## Crystals that contain oxygen compared by volume per atom and band gap

For 18 crystals that contain oxygen, the volume per atom and band gap were calculated with SIESTA at the revPBE level and are given in the table.

| crystal | volume per atom (Å³) | band gap (eV) |
|---|---|---|
| HfTiW2O8 (Cmm2) | 11.81 | 0.0 |
| ReWO6 (P4/mmm) | 13.85 | 0.0 |
| TiIrO3 (R3c) | 11.14 | 0.0 |
| VWO5 (I4mm) | 17.09 | 0.0 |
| Ba2ZrNbO6 (P4/mmm) | 14.87 | 0.0 |
| Ba2ZrRuO6 (Fm-3m) | 14.35 | 0.0 |
| WO3 (P6/mmm) | 15.53 | 0.5 |
| Li2WGeO6 (P4/m) | 10.68 | 1.1 |
| TiGeO4 (Cmmm) | 10.56 | 1.1 |
| TiSi3O8 (P2/m) | 8.83 | 1.2 |
| BaCa2Ti3O9 (Cmmm) | 12.38 | 1.8 |
| In2SiGeO7 (C2/m) | 13.27 | 1.9 |
| HfTiO4 (P-4m2) | 11.00 | 2.3 |
| VInO4 (Cmcm) | 14.48 | 2.8 |
| YNbO4 (P2/c) | 12.73 | 3.3 |
| TiO2 (P3_121) | 20.29 | 3.3 |
| TiGeO4 (F-43m) | 23.73 | 4.1 |
| SiO2 (C222_1) | 14.80 | 5.8 |

Ba2ZrNbO6 and SiO2 differ little in volume per atom (14.87 Å³ against 14.80 Å³) but clearly in band gap (0.0 eV against 5.8 eV). Comparing the volume per atom with the band gap for these crystals gives no clear relation.